## Calculated band gap and effective hole mass of crystals that contain lead

This table gives calculated band gap and effective hole mass for 8 crystals that contain lead. The method is PBE, and the calculations were done in VASP 6.6.1. Unlike the other columns, the mean atomic mass needs no calculation. The formula fixes it.

| crystal | structure | band gap (eV) | hole mass (mₑ) | mean atomic mass (u) |
|---|---|---|---|---|
| TaPb2BiO6 | I4/m | 1.5 | 0.460 | 90 |
| NaLaTi4Pb2O12 | P-42m | 1.8 | 1.181 | 48 |
| HfSi4PbN8 | P1 | 0.9 | 1.194 | 44 |
| Cs4Sn3PbI12 | I4/m | 0.9 | 0.131 | 131 |
| Cs3Rb5Pb2Cl12 | R32 | 4.4 | 3.760 | 76 |
| SrSn2PbO6 | Pmn2_1 | 1.2 | 1.641 | 63 |
| ZrHfPb2O6 | I4mm | 2.3 | 0.610 | 78 |
| HfPb4O6 | R-3c | 1.6 | 0.837 | 100 |

The effective hole mass ranges from 0.131 mₑ for Cs4Sn3PbI12 to 3.760 mₑ for Cs3Rb5Pb2Cl12. Where the effective hole mass is larger, the mean atomic mass is mostly lower. Not every crystal fits. Cs3Rb5Pb2Cl12 has the larger effective hole mass (3.760 mₑ, against 1.181 mₑ for NaLaTi4Pb2O12) but the higher mean atomic mass (76 u, against 48 u).